Calculations with PBE in SIESTA give the density and lattice parameter a shown here. The set holds 8 crystals of space group Pmmm that contain sulfur. The calculations do not give the mean atomic mass. It follows directly from the formula.

```
crystal,density (g/cm³),mean atomic mass (u),a (Å)
Cu3CS,6.05,46.9,2.659
NiS3,4.38,38.7,3.462
HfSi2SnS8,4.01,50.8,3.564
CaCuSO,3.77,37.9,3.644
CaPdSO,4.55,48.6,3.662
CaFeSO,3.59,36.0,3.696
CaMnSO,3.41,35.8,3.706
CaCoSO,3.71,36.8,3.839
```

The largest lattice parameter a belongs to CaCoSO (3.839 Å). The smallest lattice parameter a belongs to Cu3CS (2.659 Å). As a rule, a higher density goes with a smaller lattice parameter a. Some crystals may not follow it. One exception is CaPdSO compared with HfSi2SnS8. The density of CaPdSO is higher (4.55 g/cm³ against 4.01 g/cm³). Its lattice parameter a, 3.662 Å, is still larger than the 3.564 Å of HfSi2SnS8.